### A comparison of formation energies across crystals that contain sulfur

This table collects calculated formation energies for 8 crystals that contain sulfur. The calculations were carried out in VASP with HSE06. The mean atomic mass is fixed by the formula, so it is not one of the calculated results.

| crystal | formation energy (eV/atom) | mean atomic mass (u) |
|---|---|---|
| GaCd2CuS4 (I-42m) | -0.710 | 60.8 |
| Zn2GaAgS4 (Aem2) | -0.754 | 54.6 |
| ZnHg3TeSe2S (Amm2) | -0.349 | 123.1 |
| AlCuS2 (I-42d) | -0.974 | 38.7 |
| In6Te2SeS12 (I4/m) | -0.398 | 67.0 |
| In2Cu2TeS3 (C2) | -0.548 | 72.6 |
| Ga4CdSb4S (R3m) | -0.341 | 91.0 |
| Li2CdSnS4 (I-42m) | -0.952 | 46.7 |

The formation energy ranges from -0.974 eV/atom for AlCuS2 up to -0.341 eV/atom for Ga4CdSb4S. In most cases a higher formation energy goes with a higher mean atomic mass. In6Te2SeS12 goes against this. Its formation energy is higher than that of In2Cu2TeS3 (-0.398 eV/atom against -0.548 eV/atom), yet its mean atomic mass is lower (67.0 u against 72.6 u). The 3 crystals that contain tellurium have a mean formation energy of -0.432 eV/atom, whereas the others have a mean of -0.746 eV/atom.